Data brief: volume per atom and maximum zone-centre phonon frequency without LO shift of crystals of three elements

For 10 crystals of three elements, the volume per atom and maximum zone-centre phonon frequency without LO shift were calculated with vdW-DF-C09 using SIESTA. The results are tabulated below.

| crystal | structure | volume per atom (Å³) | max. phonon at Γ, no LO shift (cm⁻¹) |
|---|---|---|---|
| In3Sb2As | Imm2 | 32.90 | 212.6 |
| LaMgAg2 | Heusler | 22.72 | 191.4 |
| In4CuAg | I422 | 20.79 | 205.8 |
| Ta2RuRe | Heusler | 15.80 | 193.2 |
| VAgP2 | R-3m | 15.10 | 419.2 |
| V2RuRe | Heusler | 13.47 | 257.9 |
| B2AsN | P-6m2 | 12.91 | 1199.9 |
| Sr2SiO4 | I4/mmm | 12.00 | 628.3 |
| MgZn2O3 | I-4m2 | 11.96 | 599.4 |
| MgGeN2 | R-3m | 9.75 | 660.4 |

In general, the volume per atom was smaller where the maximum zone-centre phonon frequency without LO shift was higher. In3Sb2As (maximum zone-centre phonon frequency without LO shift 212.6 cm⁻¹, volume per atom 32.90 Å³) and Ta2RuRe (maximum zone-centre phonon frequency without LO shift 193.2 cm⁻¹, volume per atom 15.80 Å³) did not fit: the crystal with the higher maximum zone-centre phonon frequency without LO shift had the larger volume per atom. Of all entries, In3Sb2As gave the largest volume per atom (32.90 Å³) and MgGeN2 the smallest (9.75 Å³).